Crystals that contain germanium, calculated minimum direct gaps

Listed are 8 crystals that contain germanium with their minimum direct gaps, as calculated with PBE in VASP 6.6.1. The crystal structures were relaxed beforehand with LDA. The mean atomic mass is derived from the formula rather than computed.

| crystal | structure | minimum direct gap (eV) | mean atomic mass (u) |
|---|---|---|---|
| GePbTe2 | R3m | 0.54 | 133.76 |
| GeSnTe2 | R3m | 0.27 | 111.63 |
| Ge5Te4S | Cm | 0.39 | 90.56 |
| SiGeSn2O8 | I-4 | 2.05 | 38.84 |
| Si5Ge | C2/m | 0.44 | 35.51 |
| SiGe2SnO8 | C2/m | 2.25 | 35.00 |
| GeO2 | P3_121 | 3.46 | 34.88 |
| Si2GeN4 | Pm | 3.93 | 26.40 |

In most cases, the minimum direct gap decreases as the mean atomic mass increases. GePbTe2 departs from this. Its mean atomic mass is higher than that of Ge5Te4S (133.76 u against 90.56 u), yet its minimum direct gap is larger (0.54 eV against 0.39 eV). Si5Ge and GeO2 have nearly the same mean atomic mass (35.51 u and 34.88 u) but clearly different minimum direct gap (0.44 eV and 3.46 eV).